**Results for films that contain magnesium: mean nearest-neighbour distance and surface energy**

The table below lists the mean nearest-neighbour distance and surface energy of 16 films that contain magnesium. I calculated all values with MACE-MPA-0 in MACE.

```
crystal            crystal structure    film  mean nearest-neighbour distance (Å)  surface energy (J/m²)
Mg2CdO3(010)                    Immm   4.5 Å                                2.171                    0.6
Mg3Zn2O5(110)                 I4/mmm   4.2 Å                                2.121                    0.7
MgZn2CdO4(010)                    Cm   5.1 Å                                1.959                    0.9
MgCdO2(10-10)                   R-3m   3.6 Å                                2.087                    1.2
MgGaInO4(11-20)                  R3m   6.7 Å                                1.972                    1.1
MgHg2(100)                    I4/mmm   5.9 Å                                3.021                    0.5
MgCd2O3(11-20)                  P3m1   5.1 Å                                2.043                    0.8
MgTi2O5(001)                    Cmcm   5.0 Å                                1.828                    1.2
LiMg7(11-20)                   P-6m2   7.9 Å                                3.119                    0.7
Mg3P2(11-20)                   P-3m1   8.3 Å                                2.551                    0.8
MgO2(11-20)                     R-3m   4.8 Å                                1.663                    1.5
MgScPtSi(10-10)               P6_3mc   7.5 Å                                2.587                    1.4
MgCd2Te2Se(11-20)               P3m1   6.7 Å                                2.704                    0.2
Mg2ZnCdO4(010)                  Amm2  12.0 Å                                1.989                    0.9
MgGeN2(11-20)                   P3m1   6.4 Å                                1.866                    1.3
MgZn2Se3(010)                   Imm2  12.2 Å                                2.475                    0.3
```

The surface energy and the mean nearest-neighbour distance tend to move in opposite directions: where the surface energy is higher, the mean nearest-neighbour distance is mostly smaller. The tendency does not hold for MgScPtSi(10-10) and MgCd2O3(11-20): although the surface energy of MgScPtSi(10-10) (1.4 J/m²) is higher than that of MgCd2O3(11-20) (0.8 J/m²), the mean nearest-neighbour distance of MgScPtSi(10-10) (2.587 Å) is larger than that of MgCd2O3(11-20) (2.043 Å). A further exception is LiMg7(11-20) against MgZn2Se3(010): LiMg7(11-20) has the higher surface energy (0.7 J/m² versus 0.3 J/m²), but its mean nearest-neighbour distance is larger, at 3.119 Å compared with 2.475 Å. In this table MgO2(11-20) has the highest surface energy, 1.5 J/m², and MgCd2Te2Se(11-20) the lowest, 0.2 J/m².